Calculated Young's modulus and elastic constant C12 of crystals of three elements

The following 19 crystals of three elements were calculated with BLYP, using SIESTA. For each crystal the table shows the Young's modulus and elastic constant C12.

\begin{tabular}{lrr}
\hline
crystal & Young's modulus (GPa) & C12 (GPa) \\
\hline
KTaO3 (cubic perovskite) & 292.94 & 69.26 \\
NaTaO3 (cubic perovskite) & 276.17 & 70.80 \\
SrTiO3 (cubic perovskite) & 265.74 & 95.94 \\
ZrRuC (P-62m) & 262.85 & 151.90 \\
CaTiO3 (cubic perovskite) & 255.52 & 99.60 \\
BaTiO3 (cubic perovskite) & 241.30 & 96.36 \\
TaAgO3 (cubic perovskite) & 234.10 & 99.46 \\
PbTiO3 (cubic perovskite) & 226.12 & 118.70 \\
MgZrN2 (P3m1) & 162.61 & 125.53 \\
CaZrP2 (R-3m) & 124.98 & 37.66 \\
Mg3ZnN (Pm-3m) & 124.38 & 46.52 \\
Al4AsP3 (R3m) & 115.14 & 39.22 \\
Sc2PBr3 (P4/mmm) & 73.78 & 27.26 \\
CaZrSb2 (R-3m) & 72.03 & 27.47 \\
TiSiO4 (F-43m) & 70.12 & 94.55 \\
Sc2PI3 (P4/mmm) & 61.85 & 25.57 \\
Li4CdP2 (R-3m) & 45.27 & 11.00 \\
Cs2HI (P4/mbm) & 11.88 & 6.36 \\
Cs2IF (P4/mbm) & 10.91 & 7.30 \\
\hline
\end{tabular}

Looking at the elastic constant C12 column, the largest value is 151.90 GPa for ZrRuC and the smallest is 6.36 GPa for Cs2HI. Crystals with a higher elastic constant C12 mostly have a higher Young's modulus as well, though this is a tendency and not a strict rule.

The trend does not hold for MgZrN2 and KTaO3. The elastic constant C12 is 125.53 GPa for MgZrN2 and 69.26 GPa for KTaO3, while the Young's modulus is 162.61 GPa and 292.94 GPa respectively, so the Young's modulus of MgZrN2 is lower. Although the elastic constant C12 of SrTiO3 (95.94 GPa) is close to that of TiSiO4 (94.55 GPa), their Young's moduli differ clearly, at 265.74 GPa and 70.12 GPa. The series CaTiO3 99.60 GPa, SrTiO3 95.94 GPa, BaTiO3 96.36 GPa replaces one element by the next one down its group each time. The elastic constant C12 does not follow a steady trend along it. The 3 crystals that contain iodine have a mean elastic constant C12 of 13.08 GPa, compared with 75.70 GPa for the others.